**Computed electron affinity, ionisation energy and band gap of sheets that contain tellurium**

This entry records electron affinity, ionisation energy and band gap of 10 sheets that contain tellurium. The values were calculated with HSE06, using VASP 6.6.1. Before these calculations, the structures had been relaxed with rev-vdW-DF2.

```
crystal	form	electron affinity (eV)	ionisation energy (eV)	band gap (eV)
PbBi2Te4	parallel, Te over Te	4.309	5.6	1.314
Sb4Te3Se3	single layer	4.465	5.4	0.960
WMoTe4	3 layers	3.708	5.0	1.307
Sb2Te2Se	2 layers	4.576	5.1	0.488
FeTe2C2N2	single layer	2.717	5.0	2.326
WTe2	turned 180°, Te over Te	3.399	5.0	1.619
Ge2TeSe	single layer	3.499	4.4	0.905
MoTe2	4 layers	3.861	5.1	1.262
PbSb2Te4	2 layers	4.324	5.0	0.645
VTe2	single layer	4.596	5.2	0.637
```

On the whole, a larger electron affinity went with a smaller band gap in this table. PbBi2Te4 and Ge2TeSe did not fit the tendency. PbBi2Te4 had the larger electron affinity, 4.309 eV against 3.499 eV, and still the larger band gap, 1.314 eV against 0.905 eV.